Results for crystals of space group R3m that contain tin: elastic constant C13, volume per atom and estimated Vickers hardness

The values of elastic constant C13, volume per atom and estimated Vickers hardness shown here for 8 crystals of space group R3m that contain tin were obtained from calculations with MACE-MPA-0, run in MACE.

| crystal | C13 (GPa) | volume per atom (Å³) | estimated Vickers hardness (GPa) |
|---|---|---|---|
| Si5Ge3Sn2 | 44 | 23.88 | 5 |
| GeSnC3 | 100 | 12.67 | 8 |
| Si4Ge7Sn3 | 41 | 24.76 | 4 |
| Ge4Sn | 38 | 25.61 | 4 |
| Si9Sn5 | 48 | 25.43 | 4 |
| Si9Sn | 45 | 21.84 | 6 |
| Si6SnC | 57 | 18.91 | 4 |
| Si2Ge5Sn3 | 39 | 25.90 | 4 |

There is a general tendency for a larger volume per atom to go with a lower elastic constant C13. A departure from this pattern is seen for Si9Sn5 and Si5Ge3Sn2. Their volumes per atom are 25.43 Å³ and 23.88 Å³, so Si9Sn5 has the larger volume per atom, but the elastic constants C13 are 48 GPa and 44 GPa, so the elastic constant C13 of Si9Sn5 is higher. Among these crystals, GeSnC3 has the highest elastic constant C13, 100 GPa, and Ge4Sn has the lowest, 38 GPa.